Crystals that contain tin, formation energy and mean nearest-neighbour distance

10 crystals that contain tin, formation energy and mean nearest-neighbour distance. All values calculated with PBEsol in the unnamed code.

| crystal | formation energy (eV/atom) | mean nearest-neighbour distance (Å) |
|---|---|---|
| Ge3Sn9O16 (C222) | -1.496 | 1.986 |
| GeSnSb2Te5 (Cm) | -0.104 | 2.904 |
| Ag7AuSn (Imm2) | -0.037 | 2.867 |
| SnBi (Cmce) | -0.001 | 3.185 |
| Sc2Sn2O7 (C2/m) | -2.439 | 1.971 |
| VSnO4 (P-42_1m) | -2.026 | 1.938 |
| Li13Sn5 (P-3m1) | -0.437 | 2.773 |
| Hg3SnS4 (Cmmm) | -0.215 | 2.735 |
| CuAg5Sn2 (Pmm2) | -0.012 | 2.861 |
| NiCuAgSn (Pm) | 0.010 | 2.648 |

Mean nearest-neighbour distance: maximum 3.185 Å (SnBi), minimum 1.938 Å (VSnO4). Crystals with a higher formation energy mostly have a larger mean nearest-neighbour distance as well. Against the tendency: formation energy 0.010 eV/atom for NiCuAgSn and -0.104 eV/atom for GeSnSb2Te5, mean nearest-neighbour distance 2.648 Å and 2.904 Å. The mean nearest-neighbour distance of NiCuAgSn is thus smaller despite its higher formation energy.